Crystals that contain scandium: band gap and mean nearest-neighbour distance

Each row holds one of 11 crystals that contain scandium, with its band gap and mean nearest-neighbour distance as calculated by PBEsol in ABINIT.

\begin{tabular}{lrr}
\hline
crystal & band gap (eV) & mean nearest-neighbour distance (Å) \\
\hline
ScHfN2 (P4/mmm) & 0.0 & 2.2326 \\
ScZrH4 (R-3m) & 0.0 & 2.0496 \\
ScGaAs2 (R-3m) & 0.0 & 2.6739 \\
Na3Sc3Ga2N6 (P-6) & 0.0 & 2.0124 \\
ScAl2InN4 (P4mm) & 0.6 & 2.0158 \\
YScGaN3 (P3m1) & 0.7 & 2.2377 \\
ScN (zinc blende) & 2.4 & 2.0960 \\
ScNiBi (half-Heusler) & 0.2 & 2.6711 \\
ScAl (CsCl type) & 0.0 & 2.8959 \\
Na2ScCuF6 (Fm-3m) & 0.0 & 2.1971 \\
NaScPd6O8 (Pm-3) & 0.0 & 2.0709 \\
\hline
\end{tabular}

Across these crystals, the band gap and the mean nearest-neighbour distance do not relate in any obvious pattern. At 2.8959 Å, the mean nearest-neighbour distance of ScAl is the largest in the table. Na3Sc3Ga2N6 sits at the other end with 2.0124 Å. Band gaps calculated with PBEsol usually come out smaller than measured ones.